**Minimum direct gap, formation energy and volume per atom in crystals of three elements, calculated values**

Below are 11 crystals of three elements. The columns give their minimum direct gap, formation energy and volume per atom. These values come from vdW-DF-cx calculations in SIESTA 5.4.2. The column for mean atomic mass needs no calculation. It follows directly from the formula.

```
crystal          structure  minimum direct gap (eV)  formation energy (eV/atom)  mean atomic mass (u)  volume per atom (Å³)
Li4AgBr5            I4/mmm                      3.7                       -1.69                    54                 21.24
LaGaO3                R-3c                      3.6                       -2.93                    51                 11.91
PbZrO3                Pnma                      2.7                       -2.72                    69                 14.16
BaLiH3    cubic perovskite                      2.6                       -0.69                    29                 12.67
Na2ZnO2             P2_1/c                      1.6                       -1.54                    29                 13.39
NaBiSe2               R-3m                      1.3                       -0.81                    97                 27.16
MoTeSe               P-3m1                      1.2                       -0.41                   101                 22.96
ZrSiC2              P6_3mc                      0.9                       -0.02                    36                 13.40
KTaS3                  R3c                      0.6                       -1.32                    63                 22.48
TiAl2Ru              F-43m                      0.5                       -0.56                    51                 14.40
GeSnSe2             Cmc2_1                      0.3                       -0.40                    87                 25.76
```

- The largest volume per atom belongs to NaBiSe2, with 27.16 Å³. The smallest belongs to LaGaO3, with 11.91 Å³.
- Crystals with a higher mean atomic mass mostly have a larger volume per atom as well. This is a tendency, not a strict rule.
- LaGaO3 and Na2ZnO2 go against this tendency. LaGaO3 has the higher mean atomic mass, 51 u against 29 u. Yet its volume per atom is smaller, 11.91 Å³ against 13.39 Å³.